# Work function and density of states near the Fermi level of films with (110) faces

Here are calculated work function and density of states near the Fermi level for 17 films with (110) faces. The calculations were done with LDA in VASP.

```json
[
  {"crystal": "Ti2Ag(110)", "crystal structure": "I4/mmm", "film": "8.1 Å", "work function (eV)": 4.14, "DOS within 0.2 eV of the Fermi level (states/eV per atom)": 1.45},
  {"crystal": "TaMo4(110)", "crystal structure": "I4/m", "film": "5.0 Å", "work function (eV)": 4.16, "DOS within 0.2 eV of the Fermi level (states/eV per atom)": 1.05},
  {"crystal": "VN(110)", "crystal structure": "zinc blende", "film": "4.6 Å", "work function (eV)": 4.64, "DOS within 0.2 eV of the Fermi level (states/eV per atom)": 0.94},
  {"crystal": "MnS(110)", "crystal structure": "rock salt", "film": "10.1 Å", "work function (eV)": 4.63, "DOS within 0.2 eV of the Fermi level (states/eV per atom)": 0.88},
  {"crystal": "Mo(110)", "crystal structure": "bcc", "film": "11.0 Å", "work function (eV)": 4.82, "DOS within 0.2 eV of the Fermi level (states/eV per atom)": 0.83},
  {"crystal": "VAlFeCo(110)", "crystal structure": "F-43m", "film": "7.9 Å", "work function (eV)": 4.93, "DOS within 0.2 eV of the Fermi level (states/eV per atom)": 0.80},
  {"crystal": "NbAlRu2(110)", "crystal structure": "P4/mmm", "film": "6.5 Å", "work function (eV)": 4.92, "DOS within 0.2 eV of the Fermi level (states/eV per atom)": 0.76},
  {"crystal": "TiNiCu(110)", "crystal structure": "I4mm", "film": "6.5 Å", "work function (eV)": 4.75, "DOS within 0.2 eV of the Fermi level (states/eV per atom)": 0.72},
  {"crystal": "CoNiSiGe(110)", "crystal structure": "P4mm", "film": "8.9 Å", "work function (eV)": 5.05, "DOS within 0.2 eV of the Fermi level (states/eV per atom)": 0.59},
  {"crystal": "Al2CoNi(110)", "crystal structure": "P4/mmm", "film": "9.9 Å", "work function (eV)": 5.02, "DOS within 0.2 eV of the Fermi level (states/eV per atom)": 0.56},
  {"crystal": "MoSiGe(110)", "crystal structure": "I4mm", "film": "9.1 Å", "work function (eV)": 4.51, "DOS within 0.2 eV of the Fermi level (states/eV per atom)": 0.55},
  {"crystal": "ZrN(110)", "crystal structure": "rock salt", "film": "8.0 Å", "work function (eV)": 3.23, "DOS within 0.2 eV of the Fermi level (states/eV per atom)": 0.52},
  {"crystal": "ZrTiN2(110)", "crystal structure": "P4/mmm", "film": "4.4 Å", "work function (eV)": 2.91, "DOS within 0.2 eV of the Fermi level (states/eV per atom)": 0.52},
  {"crystal": "HfN(110)", "crystal structure": "rock salt", "film": "9.5 Å", "work function (eV)": 3.65, "DOS within 0.2 eV of the Fermi level (states/eV per atom)": 0.43},
  {"crystal": "TiN(110)", "crystal structure": "rock salt", "film": "8.9 Å", "work function (eV)": 3.40, "DOS within 0.2 eV of the Fermi level (states/eV per atom)": 0.39},
  {"crystal": "AlIr(110)", "crystal structure": "CsCl type", "film": "10.5 Å", "work function (eV)": 5.28, "DOS within 0.2 eV of the Fermi level (states/eV per atom)": 0.35},
  {"crystal": "Cu(110)", "crystal structure": "fcc", "film": "8.7 Å", "work function (eV)": 4.71, "DOS within 0.2 eV of the Fermi level (states/eV per atom)": 0.28}
]
```

Of all entries, Ti2Ag(110) has the highest density of states near the Fermi level, at 1.45 states/eV per atom, and Cu(110) has the lowest, at 0.28 states/eV per atom. Work function does not follow density of states near the Fermi level in any obvious way in these data.